For 9 point defects in crystals that contain silver I calculated the distance to the site's neighbours, maximum gap near the Fermi level and change in volume per atom with HSE06, using the unnamed plane-wave code, and the following table sets out the results.

```
crystal      crystal structure                      defect  mean distance to neighbours (Å)  max. gap near the Fermi level (eV)  change in volume (%)
Ag2HgGeTe3S                 Cm  Cl-doped, cell of 32 atoms                            2.906                                0.58                   3.0
Ag2GeTeS2                 Imm2                      10% Cd                            2.641                                0.76                   1.1
GaInCuAgTe4                I-4                      20% Hg                            2.804                                0.99                   0.6
In4CuAg3Te8                P-4  Zn-doped, cell of 32 atoms                            2.673                                1.03                  -1.7
GaAgO2                    R-3m                    14.3% Hg                            2.225                                1.10                   1.4
VAg3Te4                  P-43m  Na-doped, cell of 32 atoms                            2.964                                1.27                   3.5
ScZrAgS4                  Imma   O-doped, cell of 28 atoms                            2.346                                1.48                  -1.5
Ag2O3                     Fdd2                    12.5% In                            2.151                                1.54                   0.5
AlAgO2                P6_3/mmc                    5.56% As                            2.087                                1.79                   1.6
```

Of the crystals in the table, AlAgO2 with 5.56% As has the largest maximum gap near the Fermi level (1.79 eV) and Cl-doped Ag2HgGeTe3S the smallest (0.58 eV). Where the maximum gap near the Fermi level is larger, the distance to the site's neighbours is mostly smaller. I would point to Na-doped VAg3Te4 and Ag2GeTeS2 with 10% Cd as a case that goes against this. Although Na-doped VAg3Te4 has the larger maximum gap near the Fermi level (1.27 eV, compared with 0.76 eV), its distance to the site's neighbours (2.964 Å) is larger than that of Ag2GeTeS2 with 10% Cd (2.641 Å).